### Change in volume per atom, distance to the site's neighbours and substitution energy of selected lead-doped crystals

The change in volume per atom, distance to the site's neighbours and substitution energy of 11 lead-doped crystals were determined by PET-OMat-S calculations in UPET 0.3.1 and are presented below.

| crystal | crystal structure | defect | change in volume (%) | mean distance to neighbours (Å) | substitution energy (eV) |
|---|---|---|---|---|---|
| AlGaO3 | R-3 | Pb-doped, cell of 40 atoms | 4.61 | 2.237 | 7.73 |
| ScPO4 | I-4 | Pb-doped, cell of 24 atoms | −6.60 | 2.262 | 7.43 |
| ScBiO3 | R3c | Pb-doped, cell of 30 atoms | 4.04 | 2.409 | 7.32 |
| ScZnGaO4 | R3m | Pb-doped, cell of 28 atoms | 3.31 | 2.358 | 7.21 |
| Al3CuRu | I4mm | Pb-doped, cell of 25 atoms | 3.91 | 2.835 | 2.69 |
| AlGa5Sb3As3 | R3 | Pb-doped, cell of 24 atoms | 3.16 | 2.871 | 1.16 |
| NbGeSb | P4/nmm | Pb-doped, cell of 24 atoms | 0.58 | 3.113 | 1.03 |
| AlSb | zinc blende | Pb-doped, cell of 54 atoms | 1.17 | 2.938 | 1.01 |
| AlGaBiSb | P3m1 | Pb-doped, +0.75% biaxial strain in the (0001) plane, cell of 36 atoms | 0.96 | 3.002 | 0.66 |
| Cd | hcp | Pb-doped, +2% biaxial strain in the (0001) plane, cell of 36 atoms | 1.71 | 3.267 | 0.33 |
| KNa3Al2In2 | P-4m2 | Pb-doped, cell of 32 atoms | 1.49 | 3.312 | −0.13 |

Crystals with a larger distance to the site's neighbours tend to have a lower substitution energy. This tendency is not without exceptions. Although Pb-doped ScBiO3 has the larger distance to the site's neighbours (2.409 Å against 2.358 Å for Pb-doped ScZnGaO4), its substitution energy of 7.32 eV is higher than that of Pb-doped ScZnGaO4, 7.21 eV. Averaged over the 4 crystals that contain oxygen, the substitution energy is 7.42 eV. The other crystals average 0.96 eV. All defects are neutral, and their energies refer to the exchange of atoms with the pure elements.